For 10 point defects in crystals that contain cobalt, the maximum atomic spin moment, distance to the site's neighbours, change in volume per atom and density of states near the Fermi level were calculated with PBEsol. The calculations were run in VASP 6.6.1, and the results are collected in the table.

```
crystal,crystal structure,defect,max. spin moment of an atom (μB),mean distance to neighbours (Å),change in volume (%),DOS within 0.4 eV of the Fermi level (states/eV per atom)
Al2Co3Ir3,P-6m2,11.1% Ni,1.019,2.62,0.041,1.242
YCo5,P6/mmm,10% Zn,1.447,2.43,1.598,1.315
Co,hcp,4.17% Au,1.601,2.53,2.813,0.964
CoNi3B2,Fmm2,16.7% Fe,1.648,2.44,0.148,0.776
La2Co3,Cmce,16.7% Fe,1.780,2.35,0.858,1.090
TaCo4Mo,F-43m,"Mn-doped, cell of 24 atoms",1.955,2.70,-1.617,1.537
Mn3Fe3Co2,P-4m2,16.7% Ni,2.557,2.45,0.256,1.134
AlFeCo2,P4/mmm,25% Mo,2.654,2.48,2.533,0.716
Fe2Co3Ni3,P-4m2,8.33% Li,2.683,2.48,0.177,0.897
Fe3Co2Ni7,Pmm2,14.3% Pt,2.873,2.55,4.268,0.845
```

The distance to the site's neighbours of Mn-doped TaCo4Mo, 2.70 Å, is the largest value in the table. At the other end, 2.35 Å is obtained for La2Co3 with 16.7% Fe. When the distance to the site's neighbours and the change in volume per atom are compared across the table, no consistent relation is found.